Below are 9 point defects in crystals that contain scandium. For each, the table gives change in volume per atom and distance to the site's neighbours as calculated with r2SCAN in VASP.

```
crystal      crystal structure                      defect  change in volume (%)  mean distance to neighbours (Å)
Sc5Si3                P6_3/mcm                       5% Ti                 -1.33                           2.7776
Y2Sc4InN7                 I4mm                      25% Sn                  2.88                           2.3970
Sc8ZrN6                    R-3                     16.7% O                 -0.56                           2.2691
Sc2Al2In3N7                R3m                     4.76% O                  0.32                           2.2912
ScNbSi                    Fmmm                    12.5% Al                  1.06                           2.7455
YSc4InN6                    Cm  Sn-doped, cell of 24 atoms                  0.41                           2.2731
Sc3GaN4                   R-3m   S-doped, cell of 32 atoms                  3.38                           2.3909
YSc2InN4                  P2/m                     6.25% O                 -0.21                           2.3730
Sc3AlN4                   Cmmm   C-doped, cell of 32 atoms                  0.78                           2.2226
```

Change in volume per atom ranges from -1.33 % for Sc5Si3 with 5% Ti to 3.38 % for S-doped Sc3GaN4. The distance to the site's neighbours does not follow the change in volume per atom in any clear way in these data.